### Results: defect formation energy and density of states near the Fermi level for antimony vacancies in crystals that contain antimony

For 8 antimony vacancies in crystals that contain antimony I calculated the defect formation energy and density of states near the Fermi level with PBEsol, using GPAW. The results are in the table.

```json
[
  {"crystal": "AlGa4Sb3As2", "crystal structure": "R3m", "defect": "Sb vacancy (next to 1 Al and 3 Ga), cell of 29 atoms", "defect formation energy (eV)": 2.725, "DOS within 0.4 eV of the Fermi level (states/eV per atom)": 0.16},
  {"crystal": "Ga2InSbAs2", "crystal structure": "P3m1", "defect": "Sb vacancy, cell of 23 atoms", "defect formation energy (eV)": 2.491, "DOS within 0.4 eV of the Fermi level (states/eV per atom)": 0.12},
  {"crystal": "Ga2SbAs", "crystal structure": "R3m", "defect": "Sb vacancy (site 1 of 2), cell of 31 atoms", "defect formation energy (eV)": 2.317, "DOS within 0.4 eV of the Fermi level (states/eV per atom)": 0.14},
  {"crystal": "SrZn2Sb2", "crystal structure": "P-3m1", "defect": "Sb vacancy, cell of 29 atoms", "defect formation energy (eV)": 2.277, "DOS within 0.4 eV of the Fermi level (states/eV per atom)": 0.14},
  {"crystal": "NiCuSb2", "crystal structure": "P-3m1", "defect": "Sb vacancy, cell of 35 atoms", "defect formation energy (eV)": 1.780, "DOS within 0.4 eV of the Fermi level (states/eV per atom)": 0.42},
  {"crystal": "AlSb", "crystal structure": "P1", "defect": "Sb vacancy (site 5 of 5), cell of 29 atoms", "defect formation energy (eV)": 1.354, "DOS within 0.4 eV of the Fermi level (states/eV per atom)": 0.43},
  {"crystal": "GeSb2Te4", "crystal structure": "R-3m", "defect": "Sb vacancy, cell of 27 atoms", "defect formation energy (eV)": 0.701, "DOS within 0.4 eV of the Fermi level (states/eV per atom)": 0.51},
  {"crystal": "FeCo2WSb2", "crystal structure": "Pmma", "defect": "Sb vacancy (next to 5 Co, 4 Fe and 2 W), cell of 23 atoms", "defect formation energy (eV)": 0.027, "DOS within 0.4 eV of the Fermi level (states/eV per atom)": 0.98}
]
```

The Sb vacancy in FeCo2WSb2 has the highest density of states near the Fermi level in the table, 0.98 states/eV per atom, and the Sb vacancy in Ga2InSbAs2 has the lowest density of states near the Fermi level, 0.12 states/eV per atom. On the whole, the density of states near the Fermi level is lower where the defect formation energy is higher. The Sb vacancy in AlGa4Sb3As2 and the Sb vacancy in Ga2SbAs go against this. The Sb vacancy in AlGa4Sb3As2 has the higher defect formation energy of the two, 2.725 eV compared with 2.317 eV, but its density of states near the Fermi level, 0.16 states/eV per atom, is higher than the 0.14 states/eV per atom of the Sb vacancy in Ga2SbAs. Mean density of states near the Fermi level: 0.14 states/eV per atom for the 3 crystals that contain gallium, 0.50 states/eV per atom for the others.